Results of a calculation of maximum atomic spin moment and mean nearest-neighbour distance for crystals of three elements

We calculated the maximum atomic spin moment and mean nearest-neighbour distance of 7 crystals of three elements with PBEsol as implemented in VASP, and the table that follows reports the values obtained.

```
crystal          max. spin moment of an atom (μB)  mean nearest-neighbour distance (Å)
CoNiPt2 (Pmmm)                               1.89                                2.613
LiVF4 (I4_1md)                               1.87                                1.918
PrBrO (P4/nmm)                               1.89                                2.598
Cr2GaAs (P2_1)                               1.23                                2.379
MgFeTe2 (P-4m2)                              3.22                                2.653
MnFe3Ni8 (C2/m)                              2.79                                2.454
NbVO4 (I-4m2)                                1.65                                1.969
```

At the upper end of the mean nearest-neighbour distance values stands MgFeTe2 with 2.653 Å, and at the lower end stands LiVF4 with 1.918 Å. A general tendency emerges from the data, in that a larger mean nearest-neighbour distance is usually found in crystals with a larger maximum atomic spin moment. Not all crystals follow the trend, as LiVF4 and Cr2GaAs show. The maximum atomic spin moment is larger for LiVF4 (1.87 μB versus 1.23 μB), but the mean nearest-neighbour distance of LiVF4, 1.918 Å, is smaller than that of Cr2GaAs, 2.379 Å. CoNiPt2 and LiVF4 have nearly the same maximum atomic spin moment, 1.89 μB and 1.87 μB, but clearly different values of mean nearest-neighbour distance, namely 2.613 Å and 1.918 Å.